Band gaps in crystals of space group C2/m

Using PySCF and PBEsol, I worked out the band gaps of 6 crystals of space group C2/m. The results are gathered in the table. All structures were first relaxed with r2SCAN, and the calculations start from those. I include the mean atomic mass for reference. It depends only on the formula.

```
crystal     band gap (eV)  mean atomic mass (u)
W2Mo5                0.00                 121.1
Ge3SnS4              0.00                  58.1
KAg3Se2              0.00                  86.8
Ge3SnTe4             0.20                 105.9
ScGa2In3N6           0.95                  51.1
ScAl3Ga2N6           2.81                  29.1
```

I see a general tendency for the mean atomic mass to be lower when the band gap is larger. It is a tendency, not a law. The tendency does not hold for Ge3SnTe4 compared with Ge3SnS4. Although the band gap of Ge3SnTe4 is larger (0.20 eV against 0.00 eV), its mean atomic mass, 105.9 u, is higher than the 58.1 u of Ge3SnS4. Band gaps from PBEsol tend to fall below the measured ones.